The values in this table are calculated net spin moments per atom for 7 crystals that contain copper, obtained with LDA as implemented in SIESTA 5.4.2. Before these calculations, all structures had been relaxed with PBEsol. The mean atomic mass is taken from the formula rather than from the calculations.

| crystal | net moment per atom (μB) | mean atomic mass (u) |
|---|---|---|
| Ba2CuWO6 (Fm-3m) | 0.00 | 61.8 |
| Al8Co3Ni2Cu3 (Pmm2) | 0.03 | 43.8 |
| VCuI2F (P2/m) | 0.00 | 77.5 |
| CdCu2SnO4 (P-3m1) | 0.00 | 52.8 |
| Co6Cu (Cmcm) | 1.35 | 59.6 |
| MnInNiCu (P4/nmm) | 0.95 | 73.0 |
| Co7Cu (P4/mmm) | 1.39 | 59.5 |

The mean net spin moment per atom is 0.92 μB for the 3 crystals that contain cobalt and 0.24 μB for the others. Here the mean atomic mass shows no consistent relation to the net spin moment per atom.